Here are lattice parameter b and lattice parameter a for 6 crystals of space group C222 that contain oxygen. All values come from rSCAN calculations run in VASP.

\begin{tabular}{lrr}
\hline
crystal & b (Å) & a (Å) \\
\hline
Si2CO6 & 8.09 & 4.876 \\
Si2GeO6 & 9.04 & 5.120 \\
TiSi2O6 & 9.41 & 5.127 \\
HfSi2O6 & 9.81 & 5.156 \\
Si2SnO6 & 9.54 & 5.178 \\
HfTiV2O8 & 9.73 & 5.364 \\
\hline
\end{tabular}

Of all crystals in the table, HfTiV2O8 has the largest lattice parameter a (5.364 Å) and Si2CO6 the smallest lattice parameter a (4.876 Å). Roughly speaking, lattice parameter a follows lattice parameter b: a larger lattice parameter b mostly goes with a larger lattice parameter a. Not every pair follows it. For HfSi2O6 the lattice parameter b is 9.81 Å and for Si2SnO6 it is 9.54 Å, but the lattice parameter a of HfSi2O6 (5.156 Å) is smaller than that of Si2SnO6 (5.178 Å).